# Notes on crystals that contain lead: mean nearest-neighbour distance and maximum zone-centre phonon frequency without LO shift

We consider 10 crystals that contain lead. Their mean nearest-neighbour distance and maximum zone-centre phonon frequency without LO shift were computed in the chgnet package at the CHGNet 0.3.0 level and are listed below. One column differs in kind. The mean atomic mass follows from the formula and is not a calculated result.

```
crystal	mean nearest-neighbour distance (Å)	mean atomic mass (u)	max. phonon at Γ, no LO shift (cm⁻¹)
SrFePbBiO6 (F-43m)	2.197	65.56	604
Cu3WPb3Sb2O14 (P321)	1.982	63.63	674
CsPbF3 (cubic perovskite)	2.659	79.42	112
HfPbO3 (cubic perovskite)	2.249	86.74	529
HfPb (CsCl type)	3.127	192.84	74
MnPbAsF (P4/nmm)	2.523	89.01	204
PbTiO3 (Amm2)	1.988	60.61	533
HfMoPb3O7 (I4mm)	2.169	84.00	561
PbZrO3 (cubic perovskite)	2.280	69.28	440
Pb2SeS (R-3m)	3.035	131.36	130
```

Among these crystals, the mean nearest-neighbour distance of HfPb is largest, namely 3.127 Å. That of Cu3WPb3Sb2O14 is smallest, namely 1.982 Å. Crystals with a higher maximum zone-centre phonon frequency without LO shift tend to have a smaller mean nearest-neighbour distance. The rule is not strict. Not every pair follows this. SrFePbBiO6 has a maximum zone-centre phonon frequency without LO shift of 604 cm⁻¹, and PbTiO3 one of 533 cm⁻¹. The mean nearest-neighbour distance of SrFePbBiO6 is larger, however, at 2.197 Å compared with 1.988 Å.